Substitution energy and distance to the site's neighbours of molybdenum-doped crystals

For 14 molybdenum-doped crystals I computed the substitution energy and distance to the site's neighbours using r2SCAN as implemented in the unnamed code. The values are collected below.

| crystal | crystal structure | defect | substitution energy (eV) | mean distance to neighbours (Å) |
|---|---|---|---|---|
| KNbO3 | Amm2 | Mo-doped, cell of 30 atoms | 3.2 | 1.9546 |
| ScTaO4 | P2/c | Mo-doped, cell of 24 atoms | 4.2 | 1.9858 |
| GaN | wurtzite | Mo-doped, cell of 36 atoms | 3.8 | 2.0218 |
| Mg2TaN3 | C2/m | Mo-doped, cell of 36 atoms | 3.1 | 2.1110 |
| Ta3CN2 | R32 | Mo-doped, cell of 24 atoms | 0.5 | 2.2292 |
| HfTiCN | R3m | Mo-doped, cell of 28 atoms | 2.4 | 2.2444 |
| InCuSe2 | I-42d | Mo-doped, cell of 32 atoms | 2.3 | 2.4627 |
| NbCr2 | cubic Laves | Mo-doped, cell of 24 atoms | 0.1 | 2.5173 |
| Ti3Se4 | P6_3/m | Mo-doped, cell of 28 atoms | 2.1 | 2.6107 |
| TiNbAl2Ru4 | R-3m | Mo-doped, cell of 32 atoms | 0.7 | 2.6137 |
| TiTaSi4 | Amm2 | Mo-doped, cell of 30 atoms | 1.4 | 2.6517 |
| Rh | fcc | Mo-doped, cell of 27 atoms | -1.3 | 2.6597 |
| HfW2 | cubic Laves | Mo-doped, cell of 24 atoms | 0.0 | 2.6754 |
| Sn | diamond | Mo-doped, cell of 32 atoms | 3.1 | 2.7290 |

Where the substitution energy is higher, the distance to the site's neighbours tends to be smaller, with some exceptions. An exception I find is Mo-doped Sn, whose substitution energy (3.1 eV) is higher than that of Mo-doped Ta3CN2 (0.5 eV) while its distance to the site's neighbours (2.7290 Å) is larger than that of Mo-doped Ta3CN2 (2.2292 Å). I treat the defects as neutral and give their energies for atoms exchanged with the pure elements.